Elastic constant C11 and elastic constant C12 of crystals of space group I-42d

With r2SCAN in VASP, the elastic constant C11 and elastic constant C12 were calculated for 16 crystals of space group I-42d. The table collects the results.

```
crystal  C11 (GPa)  C12 (GPa)
CuPN2        320.4      149.7
CdGeN2       248.4      122.4
Cd2GeO4      101.3       82.4
CdSiP2       128.0       59.0
CdGeP2       113.4       53.9
BeSnP2       132.9       53.5
InCuSe2       79.9       52.7
Cd2SeS        68.2       50.5
CdSiAs2      105.1       49.5
Ga2GeSe       91.3       45.8
CdPbP2        77.8       45.6
GaAuTe2       73.3       45.0
InAlSb2       75.1       37.6
CdSnSb2       60.5       33.8
SnS2          26.3        1.5
GeS2          46.1       −0.7
```

On the whole, elastic constant C12 follows elastic constant C11: where the elastic constant C11 is higher, the elastic constant C12 tends to be higher. For BeSnP2 and Cd2GeO4 the tendency is reversed: elastic constant C11 132.9 GPa against 101.3 GPa, elastic constant C12 53.5 GPa against 82.4 GPa, so BeSnP2 has the higher elastic constant C11 but the lower elastic constant C12. Likewise, CdPbP2 has a higher elastic constant C11 than Cd2SeS (77.8 GPa and 68.2 GPa, respectively), while its elastic constant C12 is lower than that of Cd2SeS (45.6 GPa against 50.5 GPa). At the top end of the elastic constant C12 range stands CuPN2 with 149.7 GPa. The bottom end is GeS2 with −0.7 GPa.